This section reports the volume per atom, net spin moment per atom and formation energy of 7 crystals that contain rhenium. The values were calculated with VASP, using PBE+U. The mean atomic mass in the table is not a calculated result but follows from the chemical formula.

```json
[
  {"crystal": "Ca2MnReO6 (P2_1/c)", "volume per atom (Å³)": 12.26, "mean atomic mass (u)": 41.7, "net moment per atom (μB)": 0.40, "formation energy (eV/atom)": -2.666},
  {"crystal": "RbVReO6 (Ima2)", "volume per atom (Å³)": 15.67, "mean atomic mass (u)": 46.5, "net moment per atom (μB)": 0.11, "formation energy (eV/atom)": -2.289},
  {"crystal": "Gd5Re2C7 (Cmmm)", "volume per atom (Å³)": 14.80, "mean atomic mass (u)": 88.8, "net moment per atom (μB)": 2.53, "formation energy (eV/atom)": -0.270},
  {"crystal": "GdRe3MoSi2 (Pnnm)", "volume per atom (Å³)": 16.96, "mean atomic mass (u)": 124.0, "net moment per atom (μB)": 1.01, "formation energy (eV/atom)": -0.381},
  {"crystal": "MnReO4 (P2/c)", "volume per atom (Å³)": 11.88, "mean atomic mass (u)": 50.9, "net moment per atom (μB)": 0.00, "formation energy (eV/atom)": -2.051},
  {"crystal": "Ba4Fe6ReO16 (C2)", "volume per atom (Å³)": 19.69, "mean atomic mass (u)": 49.1, "net moment per atom (μB)": 0.04, "formation energy (eV/atom)": -2.254},
  {"crystal": "Gd2OsRe3 (P6_3/mmc)", "volume per atom (Å³)": 18.84, "mean atomic mass (u)": 177.2, "net moment per atom (μB)": 2.33, "formation energy (eV/atom)": -0.144}
]
```

The mean atomic masses roughly follow the formation energies, with the higher mean atomic masses found mostly among the crystals of higher formation energy. A counterexample is Gd5Re2C7, whose formation energy (−0.270 eV/atom) is higher than that of GdRe3MoSi2 (−0.381 eV/atom) but whose mean atomic mass (88.8 u) is lower than the value for GdRe3MoSi2 (124.0 u). The lowest formation energy was calculated for Ca2MnReO6, −2.666 eV/atom, whereas Gd2OsRe3 reaches the highest formation energy in the set, −0.144 eV/atom.

It cannot be concluded from these calculations that all of the crystals can be prepared, and some of them exist only on paper.